Here are 9 crystals of space group P-4m2 that contain carbon, and for each one we've got the density and mean nearest-neighbour distance, computed with r2SCAN using VASP 6.6.1.

| crystal | density (g/cm³) | mean nearest-neighbour distance (Å) |
|---|---|---|
| SiC3 | 3.33 | 1.693 |
| Al2CO | 3.08 | 1.924 |
| Mg2Co3Cu3C2 | 6.55 | 2.053 |
| Si2GeC | 3.86 | 2.078 |
| ScGaCdC2 | 5.27 | 2.333 |
| GeSn2C | 6.10 | 2.365 |
| ScInCdC2 | 5.77 | 2.395 |
| SiPb2C | 7.80 | 2.451 |
| La3V3Tl2C2 | 7.76 | 2.468 |

La3V3Tl2C2 has the largest mean nearest-neighbour distance here, 2.468 Å. At the other end is SiC3, with 1.693 Å. There's a general trend here: the larger the mean nearest-neighbour distance, the higher the density, more or less.

One exception is ScGaCdC2 against Mg2Co3Cu3C2: ScGaCdC2 has the larger mean nearest-neighbour distance (2.333 Å versus 2.053 Å), but its density is lower, 5.27 g/cm³ versus 6.55 g/cm³. Mg2Co3Cu3C2 and Si2GeC have nearly the same mean nearest-neighbour distance, 2.053 Å and 2.078 Å, but their density differs clearly: 6.55 g/cm³ against 3.86 g/cm³.